Films with (11-20) faces and their surface energy and mean nearest-neighbour distance

Calculations with PET-MAD-S 1.6 in UPET 0.3.1 gave the surface energy and mean nearest-neighbour distance of 19 films with (11-20) faces. The table shows the results.

<table>
<tr><th>crystal</th><th>crystal structure</th><th>film</th><th>surface energy (J/m²)</th><th>mean nearest-neighbour distance (Å)</th></tr>
<tr><td>Mg2PCl(11-20)</td><td>P3m1</td><td>4.0 Å</td><td>0.5</td><td>2.4484</td></tr>
<tr><td>Rb4AuIrC4(11-20)</td><td>P-3m1</td><td>8.3 Å</td><td>0.4</td><td>2.0958</td></tr>
<tr><td>Al2GaInN4(11-20)</td><td>P3m1</td><td>8.1 Å</td><td>1.7</td><td>1.8883</td></tr>
<tr><td>Al2CS(11-20)</td><td>R-3m</td><td>9.6 Å</td><td>1.7</td><td>2.1094</td></tr>
<tr><td>MgZn2CdS4(11-20)</td><td>P3m1</td><td>7.9 Å</td><td>0.5</td><td>2.3230</td></tr>
<tr><td>CdAg(11-20)</td><td>WC type</td><td>10.5 Å</td><td>0.8</td><td>2.8650</td></tr>
<tr><td>Al2Ga2InAs5(11-20)</td><td>R3m</td><td>6.1 Å</td><td>0.7</td><td>2.4586</td></tr>
<tr><td>Zn2AsI(11-20)</td><td>P3m1</td><td>6.2 Å</td><td>0.3</td><td>2.4362</td></tr>
<tr><td>Cd2PI(11-20)</td><td>R3m</td><td>8.7 Å</td><td>0.3</td><td>2.5714</td></tr>
<tr><td>Pb2PF(11-20)</td><td>R-3m</td><td>4.2 Å</td><td>0.3</td><td>2.4520</td></tr>
<tr><td>LiAgF2(11-20)</td><td>P6_3/mmc</td><td>7.3 Å</td><td>0.7</td><td>2.0319</td></tr>
<tr><td>Al2SbAs(11-20)</td><td>P3m1</td><td>10.4 Å</td><td>0.6</td><td>2.4922</td></tr>
<tr><td>ZrHf5(11-20)</td><td>P-6m2</td><td>4.7 Å</td><td>2.0</td><td>2.9452</td></tr>
<tr><td>Zn4CdS5(11-20)</td><td>R3m</td><td>3.8 Å</td><td>0.4</td><td>2.2690</td></tr>
<tr><td>AlCu(11-20)</td><td>WC type</td><td>9.8 Å</td><td>1.3</td><td>2.4921</td></tr>
<tr><td>In2Bi(11-20)</td><td>P-6m2</td><td>8.1 Å</td><td>0.3</td><td>3.2035</td></tr>
<tr><td>TaGe2Sb(11-20)</td><td>R3m</td><td>5.5 Å</td><td>0.9</td><td>2.6179</td></tr>
<tr><td>SrLa(11-20)</td><td>WC type</td><td>11.6 Å</td><td>0.5</td><td>3.4392</td></tr>
<tr><td>Ti2Pt2SiGe(11-20)</td><td>R3m</td><td>6.2 Å</td><td>2.1</td><td>2.4862</td></tr>
</table>

Knowing the mean nearest-neighbour distance of a crystal here says little about its surface energy.